## Maximum atomic spin moment and band gap of crystals that contain oxygen

This table covers 8 crystals that contain oxygen. The columns give maximum atomic spin moment and band gap, calculated with LDA+U in GPAW. Before these calculations, the structures had been relaxed with r2SCAN. The mean atomic mass follows directly from the formula. It was not calculated.

```
crystal	structure	max. spin moment of an atom (μB)	band gap (eV)	mean atomic mass (u)
BaCuO2	Pmma	0.545	0.00	58.2
TiCu3O4	P2/m	0.684	0.83	37.8
MnO	P4_2/mmc	4.069	0.00	35.5
NaNiO2	C2/m	1.041	0.49	28.4
VO2	P4_2/mnm	1.147	0.00	27.6
Li2Mn3GaO8	R-3m	3.350	0.00	26.9
MnSO4	Cmcm	4.539	3.59	25.2
MnHO2	Cmcm	3.921	0.00	22.0
```

Crystals with a higher mean atomic mass mostly have a smaller maximum atomic spin moment. Compare MnO and VO2. For MnO, the mean atomic mass is 35.5 u, for VO2 it is 27.6 u. So the mean atomic mass of MnO is higher. But the maximum atomic spin moment of MnO, 4.069 μB, is larger than that of VO2, 1.147 μB. The maximum atomic spin moment is largest for MnSO4 (4.539 μB) and smallest for BaCuO2 (0.545 μB).